# Substitution energy and change in volume per atom of germanium-doped crystals, calculated values

The table lists the substitution energy and change in volume per atom of 8 germanium-doped crystals, calculated with PET-OMat-S in UPET 0.3.1.

```
crystal      crystal structure                                                              defect  substitution energy (eV)  change in volume (%)
Ti3Ta3Al2C4               P3m1                                          Ge-doped, cell of 48 atoms                     0.112                -0.276
AlInAsP                    R3m                                          Ge-doped, cell of 28 atoms                     0.429                -1.618
ScNiSb            half-Heusler                                          Ge-doped, cell of 24 atoms                     0.439                -1.244
Au5Sn                      R32                                          Ge-doped, cell of 24 atoms                     0.505                -1.021
AlIn2Sb2As                P3m1  Ge-doped, +2% biaxial strain in the (0001) plane, cell of 24 atoms                     0.513                -0.683
Ga2InN3                   P3m1                                          Ge-doped, cell of 36 atoms                     0.995                 0.026
Al7As4P3                    C2                                          Ge-doped, cell of 28 atoms                     1.462                 0.017
ScAlO3                     R32                                          Ge-doped, cell of 40 atoms                     4.362                 0.195
```

Crystals with a larger change in volume per atom tend to have a higher substitution energy as well. The tendency does not hold for Ge-doped Ti3Ta3Al2C4 compared with Ge-doped ScNiSb. Although the change in volume per atom of Ge-doped Ti3Ta3Al2C4 is larger, -0.276 % as opposed to -1.244 %, its substitution energy of 0.112 eV is lower than the 0.439 eV of Ge-doped ScNiSb. In terms of change in volume per atom, Ge-doped ScAlO3 (0.195 %) and Ge-doped AlInAsP (-1.618 %) mark the two ends of the range. Only neutral defects are treated here, and the energies assume exchange of atoms with the pure elements.